Calculations with PBE, carried out in the unnamed code, provided the minimum optical phonon frequency and band gap of the 15 crystals of space group P3m1 given in the table.

| crystal | min. optical phonon at Γ (cm⁻¹) | band gap (eV) |
|---|---|---|
| Ga2AsP | 51.7 | 0.714 |
| Mg3HgSeS3 | 30.7 | 1.224 |
| Cd6TeSe4S | 19.1 | 0.000 |
| Si4SnC5 | 101.9 | 0.648 |
| AlInSbN | 61.6 | 0.000 |
| Cd4Hg2TeS5 | 15.6 | 0.000 |
| MgZn3Se2S2 | 44.3 | 1.454 |
| Al2BN3 | 178.0 | 3.102 |
| GaInSbAs3 | 43.2 | 0.000 |
| MgS | 35.6 | 3.368 |
| MgCdTe2 | 33.8 | 1.248 |
| Zn3CdSe4 | 33.8 | 0.777 |
| GaCuS2 | 61.0 | 0.000 |
| Mg2Cd4TeS5 | 25.6 | 0.361 |
| GaIn2Sb2P | 35.0 | 0.000 |

Within this set, the band gaps and minimum optical phonon frequencies show no evident correlation. Among the crystals in the table, 3 contain indium. Their mean band gap is 0.000 eV, while that of the others is 1.075 eV.